## Calculated degree of spin polarisation near the Fermi level and maximum atomic spin moment for a set of crystals of three elements

For 9 crystals of three elements, the degree of spin polarisation near the Fermi level and maximum atomic spin moment given here were obtained from calculations with revPBE, performed in SIESTA 5.4.2. The calculations rest on crystal structures obtained beforehand by relaxation with PBE.

```
crystal    structure  degree of spin polarisation (%)  max. spin moment of an atom (μB)
TiRuO4          Cmmm                            37.40                               0.9
MnNi6Pd       P4/mmm                            56.54                               3.2
MnFe3Co2        Cmmm                            27.39                               2.7
MnCoNi6       P4/mmm                            67.08                               3.3
FeCo2Ni         R-3m                            71.97                               2.5
CsTiBr3     P6_3/mmc                            80.65                               1.4
Fe3CoB4         Imm2                            57.84                               1.7
Co3Cu2Pt3        R3m                            50.93                               2.0
FeNi6Pt        Fm-3m                            71.38                               3.0
```

The degree of spin polarisation near the Fermi level does not follow the maximum atomic spin moment in any recognizable way across the crystals listed. The values of the maximum atomic spin moment span the interval between 0.9 μB, found for TiRuO4, and 3.3 μB, found for MnCoNi6.